We calculate the band gap, mean nearest-neighbour distance and density of 10 crystals that contain aluminium with LAK, using VASP 6.6.1, and collect the results in the table below. The mean atomic mass is fixed by the formula and needs no calculation.

\begin{tabular}{lrrrrr}
\hline
crystal & structure & band gap (eV) & mean nearest-neighbour distance (Å) & density (g/cm³) & mean atomic mass (u) \\
\hline
LiAlO2 & P3m1 & 2.9 & 1.772 & 2.752 & 16.5 \\
AlGa5N6 & P3m1 & 2.6 & 1.950 & 5.489 & 38.3 \\
AlGaIn4As2P4 & Cm & 1.3 & 2.518 & 4.480 & 69.1 \\
AlGaInAs3 & P3m1 & 0.8 & 2.517 & 4.686 & 72.7 \\
Ti3AlNi4 & Im-3m & 0.0 & 2.602 & 6.203 & 50.7 \\
Al4GeC2 & R3m & 0.0 & 2.126 & 3.393 & 29.2 \\
Al3Pt & P2/m & 0.0 & 2.560 & 6.790 & 69.0 \\
AlWMo2 & Ama2 & 0.0 & 2.575 & 10.617 & 100.7 \\
Al2Au & antifluorite & 0.0 & 2.614 & 7.572 & 83.6 \\
TaAl3 & Cmmm & 0.0 & 2.739 & 6.622 & 65.5 \\
\hline
\end{tabular}

Of all crystals listed, TaAl3 shows the largest mean nearest-neighbour distance, at 2.739 Å, while LiAlO2 shows the smallest, at 1.772 Å. The data show a broad trend in which the mean nearest-neighbour distance is smaller where the band gap is larger. AlGaIn4As2P4 departs from this trend: its band gap is larger than that of Al4GeC2 (1.3 eV against 0.0 eV), yet its mean nearest-neighbour distance is larger (2.518 Å against 2.126 Å).